Band gap and mean nearest-neighbour distance across crystals that contain fluorine

Here is a table of 11 crystals that contain fluorine with their band gap and mean nearest-neighbour distance, all calculated with optB88-vdW in CP2K.

\begin{tabular}{lrrr}
\hline
crystal & structure & band gap (eV) & mean nearest-neighbour distance (Å) \\
\hline
TiCl2F2 & Cmmm & 1.080 & 2.07 \\
AlAuPt2F12 & P-1 & 0.916 & 1.92 \\
SF6 & Im-3m & 5.344 & 1.61 \\
KLi3F4 & Pm-3m & 6.017 & 2.32 \\
ScZn2Se3F & P-6m2 & 0.888 & 2.54 \\
MgBrF & P6\_3/mmc & 3.535 & 2.17 \\
Cs3LiF4 & Pm-3m & 4.196 & 2.93 \\
TiBr2F2 & Cmmm & 0.418 & 2.14 \\
K2NaRhF6 & Fm-3m & 2.006 & 2.21 \\
La2CF & R-3m & 0.000 & 2.67 \\
Cd3Br2Cl2F2 & Fmmm & 2.049 & 2.41 \\
\hline
\end{tabular}

The mean nearest-neighbour distance is largest for Cs3LiF4, with 2.93 Å, and smallest for SF6, with 1.61 Å. Comparing the mean nearest-neighbour distance with the band gap across the table, no obvious trend shows up. MgBrF and TiBr2F2 almost match in mean nearest-neighbour distance (2.17 Å, 2.14 Å), and still the band gap separates them clearly (3.535 eV, 0.418 eV).